Below, 15 crystals that contain nitrogen are compared by their Debye temperature and maximum zone-centre phonon frequency without LO shift. Every entry is a calculated result, obtained with MACE-MPA-0 in MACE.

| crystal | structure | elastic Debye temperature (K) | max. phonon at Γ, no LO shift (cm⁻¹) |
|---|---|---|---|
| ZrTiCrN3 | P3m1 | 653 | 483 |
| Ta2MoN3 | P3 | 353 | 488 |
| Hf2TiVN4 | P2/m | 523 | 513 |
| Sc4InN5 | I4/m | 750 | 533 |
| ZrTi2NbN4 | R3m | 665 | 539 |
| Hf2TeN2 | Immm | 262 | 543 |
| Ta2Nb3C2N3 | Amm2 | 524 | 556 |
| ZrHfTiN3 | I4mm | 569 | 556 |
| YSc2GaN4 | R-3m | 621 | 590 |
| Nb4VC2N3 | P-6m2 | 651 | 598 |
| Ti3W3C2N4 | P3m1 | 427 | 598 |
| Sc5In2N7 | C2/m | 689 | 602 |
| Sc2AlGa3N6 | Cm | 604 | 624 |
| ScGa5N6 | Cm | 564 | 669 |
| YAl4Ga3N8 | Cm | 594 | 757 |

Knowing the Debye temperature of a crystal in this table says little about its maximum zone-centre phonon frequency without LO shift. Among the 3 entries that contain hafnium, the mean Debye temperature is 451 K. Among the other entries, it is 591 K. With Debye temperatures of 569 K and 564 K, ZrHfTiN3 and ScGa5N6 are close in Debye temperature. In maximum zone-centre phonon frequency without LO shift they are far apart, at 556 cm⁻¹ and 669 cm⁻¹. The Debye temperature ranges from 262 K for Hf2TeN2 to 750 K for Sc4InN5.